## Density of states near the Fermi level, work function and mean nearest-neighbour distance in a set of films that contain palladium

For 7 films that contain palladium, the density of states near the Fermi level, work function and mean nearest-neighbour distance were obtained from PBE calculations carried out with GPAW, and the results are collected in the following table.

| crystal | crystal structure | film | DOS within 0.2 eV of the Fermi level (states/eV per atom) | work function (eV) | mean nearest-neighbour distance (Å) |
|---|---|---|---|---|---|
| Co2CuPdSi4(010) | – | 12 Å, Pd at the surface | 0.419 | 4.243 | 2.314 |
| PdSe2(111) | Pa-3 | 3.6 Å | 1.008 | 5.122 | 2.386 |
| Pd2SiGe(100) | Pmma | 7.3 Å | 0.375 | 4.746 | 2.505 |
| PdGe(001) | Pnma | 12.7 Å | 0.488 | 4.462 | 2.521 |
| Ti4PdSi(11-20) | P-6m2 | 9.0 Å | 1.529 | 4.088 | 2.558 |
| Ti2PdPt(100) | – | 9 Å, Pd at the surface | 1.270 | 4.253 | 2.696 |
| Pd3Pt2(001) | – | 10 Å, Pt at the surface | 2.159 | 5.664 | 2.764 |

The mean nearest-neighbour distance ranges from 2.314 Å for Co2CuPdSi4(010) to 2.764 Å for Pd3Pt2(001). A higher density of states near the Fermi level is usually accompanied by a larger mean nearest-neighbour distance in this table. Not every pair follows the trend. Co2CuPdSi4(010), whose density of states near the Fermi level is higher than that of Pd2SiGe(100) (0.419 states/eV per atom versus 0.375 states/eV per atom), has a mean nearest-neighbour distance of 2.314 Å, which is smaller than the 2.505 Å found for Pd2SiGe(100).